Scope: 13 crystals that contain bromine. Quantities: volume per atom and formation energy. Method: PET-OMat-S+D3(BJ), run in UPET 0.3.1. Unlike the other columns, the mean atomic mass is fixed by the formula alone.

```
crystal                     mean atomic mass (u)  volume per atom (Å³)  formation energy (eV/atom)
Cs3BrCl2 (Immm)                               92                 44.33                       −2.16
NaBr (rock salt)                              51                 25.59                       −1.83
YTaBr8 (P2)                                   91                 32.61                       −1.55
CsPbBr3 (cubic perovskite)                   116                 41.65                       −1.54
Mg2PbIBr5 (Pm)                                87                 30.34                       −1.48
CsHgBr3 (P6_3mc)                             115                 35.49                       −1.26
CsHgBr3 (P6_3/mmc)                           115                 35.49                       −1.26
BiBr3 (P-3)                                  112                 37.75                       −1.01
CdHgBr4 (P-4m2)                              105                 33.14                       −0.86
GaSBr (Pmmn)                                  61                 22.89                       −0.82
NiBrCl (R3m)                                  58                 21.05                       −0.75
SbSBr (Pnma)                                  78                 26.12                       −0.65
NiBr2 (R-3m)                                  73                 22.90                       −0.64
```

Cs3BrCl2 has the largest volume per atom in the table, 44.33 Å³, and NiBrCl the smallest, 21.05 Å³. Most crystals with a larger volume per atom also show a higher mean atomic mass. One exception is Cs3BrCl2 against CsHgBr3 (P6_3mc): Cs3BrCl2 has the larger volume per atom (44.33 Å³ against 35.49 Å³), yet its mean atomic mass is lower (92 u against 115 u).